Calculations with r2SCAN+D3(BJ) in GPAW 26.7.0 provided the Fermi velocity and lattice parameter a for the 6 crystals with the hcp structure in the following table.

```
crystal  mean Fermi velocity (×10⁵ m/s)  a (Å)
Cd                                 14.5   2.96
In                                 14.8   3.34
Sn                                 13.6   3.37
Lu                                  3.1   3.48
Tl                                 11.6   3.53
Na                                 11.0   3.68
```

Among these crystals, the largest lattice parameter a belongs to Na, at 3.68 Å, and the smallest to Cd, at 2.96 Å. Where the Fermi velocity is higher, the lattice parameter a is in most cases smaller. Compared with Cd, In has the higher Fermi velocity (14.8 ×10⁵ m/s against 14.5 ×10⁵ m/s), but its lattice parameter a, 3.34 Å, is larger than the 2.96 Å of Cd.